## Crystals of space group R3m compared by density and mean nearest-neighbour distance

Using PBEsol in VASP, we obtained the density and mean nearest-neighbour distance of 12 crystals of space group R3m. The table shows them. The column for mean atomic mass is derived from the formula rather than calculated.

```
crystal	density (g/cm³)	mean nearest-neighbour distance (Å)	mean atomic mass (u)
AlAgAu	11.2	2.66	110.61
SiPbAs2	6.0	2.53	96.28
ZnNiTe2	6.3	2.49	94.82
MgZnSe2	4.2	2.47	61.91
Li2AlCuAs2	4.2	2.44	42.38
NiSe	7.5	2.34	68.83
BaPbO3	8.3	2.31	78.51
Co2Ni2RuSi10	5.2	2.30	41.14
VGe2B	6.3	2.27	51.75
NbCrCN	7.3	2.08	42.73
Ga4AsN3	6.0	2.01	49.48
MnAsO3	4.7	1.87	35.57
```

A trend links the two properties. When the mean atomic mass is higher, the mean nearest-neighbour distance is usually larger as well. An exception is VGe2B. Its mean atomic mass of 51.75 u is higher than the 42.38 u of Li2AlCuAs2. Its mean nearest-neighbour distance of 2.27 Å is smaller than the 2.44 Å of Li2AlCuAs2.

Ga4AsN3 and Co2Ni2RuSi10 also break the trend. Ga4AsN3 has the higher mean atomic mass (49.48 u vs. 41.14 u), yet its mean nearest-neighbour distance is smaller than that of Co2Ni2RuSi10 (2.01 Å vs. 2.30 Å). The mean nearest-neighbour distance ranges from 1.87 Å for MnAsO3 to 2.66 Å for AlAgAu.